A table of crystals that contain carbon: formation energy and Young's modulus

For each of 9 crystals that contain carbon, the table gives the formation energy and Young's modulus, computed with PET-OMat-S using the UPET 0.3.1 code.

```json
[
  {"crystal": "MoGeSnC (Pmm2)", "formation energy (eV/atom)": 0.64, "Young's modulus (GPa)": 65.4},
  {"crystal": "VWC2 (P3m1)", "formation energy (eV/atom)": 0.26, "Young's modulus (GPa)": 95.8},
  {"crystal": "Sc2Fe17C3 (R-3m)", "formation energy (eV/atom)": -0.09, "Young's modulus (GPa)": 171.9},
  {"crystal": "SiGePb2C4 (P3m1)", "formation energy (eV/atom)": 0.95, "Young's modulus (GPa)": 205.6},
  {"crystal": "Ti2Ru2CN (I-4m2)", "formation energy (eV/atom)": -0.38, "Young's modulus (GPa)": 216.2},
  {"crystal": "Ti2Mo2C3 (R3m)", "formation energy (eV/atom)": -0.37, "Young's modulus (GPa)": 240.4},
  {"crystal": "Nb3Al4C6 (R-3m)", "formation energy (eV/atom)": -0.27, "Young's modulus (GPa)": 317.6},
  {"crystal": "ZrHfAl3C4 (P-6m2)", "formation energy (eV/atom)": -0.53, "Young's modulus (GPa)": 347.1},
  {"crystal": "Ti6CN5 (C2/m)", "formation energy (eV/atom)": -1.65, "Young's modulus (GPa)": 414.0}
]
```

The formation energy and the Young's modulus pull in opposite directions for most of these crystals, a higher formation energy generally coming with a lower Young's modulus. The trend is not without exceptions. The formation energy of SiGePb2C4 is higher than that of VWC2, 0.95 eV/atom compared with 0.26 eV/atom, but the Young's modulus of SiGePb2C4 is higher: 205.6 GPa against 95.8 GPa. Another pair that goes against the trend is Nb3Al4C6 and Ti2Ru2CN. Although Nb3Al4C6 has a higher formation energy (-0.27 eV/atom, against -0.38 eV/atom for Ti2Ru2CN), its Young's modulus is higher: 317.6 GPa as opposed to 216.2 GPa. No crystal in the table has a Young's modulus above that of Ti6CN5, which comes to 414.0 GPa, and none falls below that of MoGeSnC, at 65.4 GPa.